## Computed outward shift of the neighbours and maximum shift of a host atom for magnesium vacancies in crystals that contain oxygen

The values in this table come from PBE calculations in the unnamed plane-wave code and cover the outward shift of the neighbours and maximum shift of a host atom of 9 magnesium vacancies in crystals that contain oxygen.

```
crystal    crystal structure                                      defect  mean outward shift of neighbours (Å)  max. shift of a host atom (Å)
Mg2ZnCdO4                 Cm  Mg vacancy (site 2 of 2), cell of 31 atoms                                   0.4                           0.75
MgGeO3                  C2/m                Mg vacancy, cell of 29 atoms                                   0.1                           0.29
MgZnO2                 P-4m2                Mg vacancy, cell of 63 atoms                                   0.2                           0.24
MgZn3O4                   Cm  Mg vacancy (site 1 of 2), cell of 31 atoms                                   0.2                           0.23
Na6MgO4               P6_3mc                Mg vacancy, cell of 43 atoms                                   0.2                           0.21
MgCuO3                   R-3                Mg vacancy, cell of 39 atoms                                   0.1                           0.18
Mg2SiGeO6                 R3  Mg vacancy (site 1 of 2), cell of 39 atoms                                   0.1                           0.17
Mg2TiO4               spinel                Mg vacancy, cell of 27 atoms                                   0.1                           0.17
Sr2MgReO6              Fm-3m                Mg vacancy, cell of 39 atoms                                   0.1                           0.09
```

A larger maximum shift of a host atom tends to go with a larger outward shift of the neighbours in this table. The tendency does not hold between the Mg vacancy in MgGeO3 and the Mg vacancy in Na6MgO4: the maximum shift of a host atom is 0.29 Å for the Mg vacancy in MgGeO3 and 0.21 Å for the Mg vacancy in Na6MgO4, but the outward shift of the neighbours is 0.1 Å for the Mg vacancy in MgGeO3 and 0.2 Å for the Mg vacancy in Na6MgO4, so the Mg vacancy in MgGeO3 has the smaller outward shift of the neighbours. Averaged over the 3 crystals that contain zinc, the maximum shift of a host atom is 0.41 Å, compared with 0.18 Å for the rest.